Table of distance to the site's neighbours and density of states near the Fermi level for aluminium-doped crystals

For 15 aluminium-doped crystals, the table gives the distance to the site's neighbours and density of states near the Fermi level as calculated with rev-vdW-DF2. The calculations were run in VASP.

| crystal | crystal structure | defect | mean distance to neighbours (Å) | DOS within 0.4 eV of the Fermi level (states/eV per atom) |
|---|---|---|---|---|
| CuSn3O4 | P4mm | Al-doped, cell of 32 atoms | 1.8351 | 0.12 |
| PtSnSe4 | P-3m1 | Al-doped, cell of 24 atoms | 2.6067 | 0.21 |
| PtSe2 | CdI2 type | Al-doped, cell of 27 atoms | 2.5369 | 0.25 |
| Pt3TeSe5 | P3m1 | Al-doped, cell of 36 atoms | 2.5924 | 0.26 |
| HfTaSnSe6 | P3m1 | Al-doped, cell of 36 atoms | 2.5738 | 0.34 |
| VMoS4 | P-6m2 | Al-doped, cell of 24 atoms | 2.4078 | 0.37 |
| GeSnSe4 | P-3m1 | Al-doped, cell of 24 atoms | 2.5910 | 0.46 |
| VSnSe2S2 | P-3m1 | Al-doped, cell of 24 atoms | 2.4328 | 0.47 |
| CdSiGe2Te5 | P3m1 | Al-doped, cell of 36 atoms | 2.8352 | 0.48 |
| TaWS4 | P-6m2 | Al-doped, cell of 24 atoms | 2.4411 | 0.52 |
| TiPtTe2Se2 | P-3m1 | Al-doped, cell of 24 atoms | 2.7183 | 0.57 |
| TaWTe2Se2 | P-6m2 | Al-doped, cell of 24 atoms | 2.7412 | 0.59 |
| NbMoTe2Se2 | P3m1 | Al-doped, cell of 24 atoms | 2.7631 | 0.60 |
| NbMoTe4 | P-6m2 | Al-doped, cell of 24 atoms | 2.8030 | 0.74 |
| FeI2 | CdI2 type | Al-doped, cell of 24 atoms | 2.7833 | 0.90 |

Across most of the table, the crystals with a higher density of states near the Fermi level are also the ones with a larger distance to the site's neighbours. One exception is Al-doped VSnSe2S2 compared with Al-doped PtSnSe4: its density of states near the Fermi level is higher, 0.47 states/eV per atom against 0.21 states/eV per atom, but its distance to the site's neighbours of 2.4328 Å is smaller than the 2.6067 Å of Al-doped PtSnSe4. The highest density of states near the Fermi level in the table belongs to Al-doped FeI2 (0.90 states/eV per atom), and the lowest to Al-doped CuSn3O4 (0.12 states/eV per atom).